Crystals of two elements and their computed Fermi velocity and volume per atom

Here we have 17 crystals of two elements. Their Fermi velocity and volume per atom were computed with WC, using GPAW 26.7.0.

```
crystal     structure  mean Fermi velocity (×10⁵ m/s)  volume per atom (Å³)
CeO         rock salt                            1.76                 14.96
CdO         rock salt                            2.29                 12.89
NbAs         wurtzite                            2.30                 19.89
CoPt        CsCl type                            2.39                 13.24
NbS         NiAs type                            3.14                 15.42
MgTe2            R-3m                            3.37                 32.26
CoCu2       CdI2 type                            3.90                 11.11
HfPd2          I4/mmm                            4.14                 16.61
NbRh3      Cu3Au type                            5.20                 14.38
ScB2           P6/mmm                            6.02                  9.84
ScC2           P6/mmm                            6.48                  8.20
LaTe        rock salt                            6.50                 32.69
CuPt             R-3m                            7.48                 13.56
In2Ge    antifluorite                            9.07                 25.78
AlCu             R-3m                            9.69                 13.43
PtSn        NiAs type                            9.87                 20.12
MgIn        CsCl type                           14.40                 22.63
```

For the Fermi velocity, the extremes are MgIn (14.40 ×10⁵ m/s) and CeO (1.76 ×10⁵ m/s). In this table, the volume per atom and the Fermi velocity show no clear relation to each other. CoPt and AlCu have nearly the same volume per atom (13.24 Å³ and 13.43 Å³), but clearly different Fermi velocities: 2.39 ×10⁵ m/s against 9.69 ×10⁵ m/s.